Point defects in crystals that contain sulfur: distance to the site's neighbours, change in volume per atom and density of states near the Fermi level

The distance to the site's neighbours, change in volume per atom and density of states near the Fermi level of 9 point defects in crystals that contain sulfur were calculated with rev-vdW-DF2, using CP2K, and are given in the table.

```
crystal	crystal structure	defect	mean distance to neighbours (Å)	change in volume (%)	DOS within 0.4 eV of the Fermi level (states/eV per atom)
NbMoS4	P-6m2	25% Bi	3.033	10.12	0.65
TaMoSe2S2	P-6m2	Cl-doped, −3% biaxial strain in the (0001) plane, cell of 24 atoms	2.505	-0.64	0.62
TaMoSe3S	P3m1	16.7% As, +1% biaxial strain in the (0001) plane	2.760	0.84	0.50
NbS2	R3m	25% Sb	2.704	7.41	0.45
HfNbS4	P-3m1	25% Bi	3.069	10.80	0.43
NbSnSeS3	P3m1	Ta-doped, cell of 24 atoms	2.509	0.08	0.39
TaWS4	P-3m1	12.5% As	2.805	0.65	0.33
TaWSe2S2	P3m1	25% P	2.325	-2.94	0.28
HfSnTe2S2	Imma	Bi-doped, cell of 24 atoms	2.835	11.14	0.28
```

A larger distance to the site's neighbours generally goes with a larger change in volume per atom here, though not in every case. One exception: the distance to the site's neighbours of TaWS4 with 12.5% As is larger than that of NbS2 with 25% Sb, 2.805 Å against 2.704 Å, yet its change in volume per atom, 0.65 %, is smaller than 7.41 %. The 4 crystals that contain selenium have a mean change in volume per atom of −0.67 %, the rest 8.02 %. Change in volume per atom spans from −2.94 % for TaWSe2S2 with 25% P to 11.14 % for Bi-doped HfSnTe2S2.